## Table of crystals that contain iron with mean nearest-neighbour distance, Debye temperature and Poisson's ratio

This table covers 11 crystals that contain iron. For each crystal it gives the mean nearest-neighbour distance, Debye temperature and Poisson's ratio. The values come from calculations with PBEsol in Quantum ESPRESSO.

```json
[
  {"crystal": "Sc2Fe", "structure": "I4/mcm", "mean nearest-neighbour distance (Å)": 2.6683, "elastic Debye temperature (K)": 284.50, "Poisson's ratio": 0.39},
  {"crystal": "FeNiPt2", "structure": "P4/mmm", "mean nearest-neighbour distance (Å)": 2.6320, "elastic Debye temperature (K)": 371.14, "Poisson's ratio": 0.30},
  {"crystal": "Nb2FeRuSb2", "structure": "P-4m2", "mean nearest-neighbour distance (Å)": 2.5817, "elastic Debye temperature (K)": 372.48, "Poisson's ratio": 0.32},
  {"crystal": "SrCaFe4As4", "structure": "Cmmm", "mean nearest-neighbour distance (Å)": 2.4628, "elastic Debye temperature (K)": 391.61, "Poisson's ratio": 0.23},
  {"crystal": "SrFeO2", "structure": "P4/mmm", "mean nearest-neighbour distance (Å)": 2.0864, "elastic Debye temperature (K)": 523.14, "Poisson's ratio": 0.22},
  {"crystal": "FeN", "structure": "zinc blende", "mean nearest-neighbour distance (Å)": 1.8071, "elastic Debye temperature (K)": 565.53, "Poisson's ratio": 0.38},
  {"crystal": "FeSeS", "structure": "P2_12_12", "mean nearest-neighbour distance (Å)": 2.2330, "elastic Debye temperature (K)": 574.77, "Poisson's ratio": 0.19},
  {"crystal": "FeSeS", "structure": "Pmn2_1", "mean nearest-neighbour distance (Å)": 2.2435, "elastic Debye temperature (K)": 577.09, "Poisson's ratio": 0.19},
  {"crystal": "FeW2B2", "structure": "Immm", "mean nearest-neighbour distance (Å)": 2.0954, "elastic Debye temperature (K)": 588.03, "Poisson's ratio": 0.25},
  {"crystal": "Ca2FeH6", "structure": "Fm-3m", "mean nearest-neighbour distance (Å)": 1.7792, "elastic Debye temperature (K)": 636.90, "Poisson's ratio": 0.20},
  {"crystal": "Mn3Fe", "structure": "Cu3Au type", "mean nearest-neighbour distance (Å)": 2.4355, "elastic Debye temperature (K)": 651.81, "Poisson's ratio": 0.28}
]
```

The highest Debye temperature in the table belongs to Mn3Fe, at 651.81 K. The lowest belongs to Sc2Fe, at 284.50 K. The Debye temperature and the mean nearest-neighbour distance tend to move in opposite directions. There may be exceptions. The tendency does not hold for Mn3Fe and FeN. The Debye temperature of Mn3Fe is 651.81 K, that of FeN is 565.53 K. The mean nearest-neighbour distance of Mn3Fe is 2.4355 Å, that of FeN is 1.8071 Å, so it is larger for Mn3Fe.